# Crystals that contain selenium: effective electron masses

The effective electron masses given here for 15 crystals that contain selenium are computed values. They come from LDA calculations carried out with GPAW 26.7.0. The crystal structures were relaxed beforehand with PBE+D3(BJ). The mean atomic mass in the table comes from the formula alone. No calculation was needed for it.

\begin{tabular}{lrrr}
\hline
crystal & structure & electron mass (mₑ) & mean atomic mass (u) \\
\hline
W2MoSeS5 & Cm & 0.649 & 78.10 \\
Mo2SeS3 & P3m1 & 0.553 & 61.18 \\
W2Se3S & P-3m1 & 0.488 & 106.11 \\
WSeS & R3m & 0.480 & 98.29 \\
Sn5SeS9 & Cm & 0.359 & 64.07 \\
Sn3SeS5 & P3m1 & 0.342 & 66.16 \\
ZnSnSe2 & R3m & 0.331 & 85.51 \\
SnSeS & P-3m1 & 0.298 & 76.58 \\
Sn3Se4S2 & Cm & 0.279 & 81.79 \\
Sb4Te3Se3 & Pm & 0.238 & 110.68 \\
As2Se3 & C2/m & 0.204 & 77.35 \\
Ga2SeS & P-6m2 & 0.137 & 62.62 \\
Ga3InSe2S2 & P3m1 & 0.115 & 68.26 \\
Bi2TeSe2 & R-3m & 0.106 & 140.70 \\
Ga4TeSe2S & P3m1 & 0.086 & 74.56 \\
\hline
\end{tabular}

Mean atomic mass and effective electron mass show no clear relation in this table. The mean effective electron mass is 0.539 mₑ for the 3 crystals that contain tungsten. It is 0.254 mₑ for all other crystals listed. Of all crystals listed, W2MoSeS5 has the largest effective electron mass (0.649 mₑ). Ga4TeSe2S has the smallest effective electron mass (0.086 mₑ).